Runs in SIESTA with WC gave the density of states near the Fermi level and lattice parameter a of the 7 crystals of space group P-31m listed in the table.

```
crystal  DOS within 0.2 eV of the Fermi level (states/eV per atom)  a (Å)
Mn6O                                                           1.2  4.504
Li2NbF6                                                        1.5  4.976
Mo6O                                                           0.9  4.987
PtAs2O6                                                        0.3  5.023
Ti6O                                                           0.7  5.063
Hf6O                                                           0.5  5.497
Sn6O                                                           0.6  6.081
```

The lattice parameter a ranged from 4.504 Å for Mn6O up to 6.081 Å for Sn6O. In most cases, a crystal with a larger lattice parameter a showed a lower density of states near the Fermi level. One case ran the other way: Sn6O, with the larger lattice parameter a (6.081 Å against 5.023 Å for PtAs2O6), had a density of states near the Fermi level of 0.6 states/eV per atom, higher than the 0.3 states/eV per atom of PtAs2O6. The lattice parameter a of Li2NbF6 (4.976 Å) was close to that of Mo6O (4.987 Å). Their density of states near the Fermi level still differed clearly, at 1.5 states/eV per atom against 0.9 states/eV per atom.